Using r2SCAN in GPAW, we calculated the effective electron mass and minimum direct gap of 8 crystals of three elements, and the results are listed below. The mean atomic mass is not a calculated result. It follows directly from the formula.

```
crystal	electron mass (mₑ)	mean atomic mass (u)	minimum direct gap (eV)
BAsO4 (I-4)	0.66	25.0	5.8
Ti3N2O3 (Cm)	0.95	27.5	2.1
MgZn3O4 (Cc)	0.25	35.6	1.8
K3SbS4 (I-43m)	0.61	45.9	2.7
Ta3NbO10 (Pmm2)	0.61	56.8	2.9
CsZnCl3 (cubic perovskite)	0.25	60.9	2.3
Cd6TeSe5 (Cm)	0.09	99.7	0.8
In2BiSe4 (P4/nnc)	0.32	107.8	2.0
```

A larger effective electron mass mostly comes with a larger minimum direct gap in this table, though not in every case. Exceptions exist. Take Ti3N2O3: its effective electron mass, 0.95 mₑ, is larger than that of Ta3NbO10, 0.61 mₑ. Yet its minimum direct gap, 2.1 eV, is smaller than that of Ta3NbO10, 2.9 eV.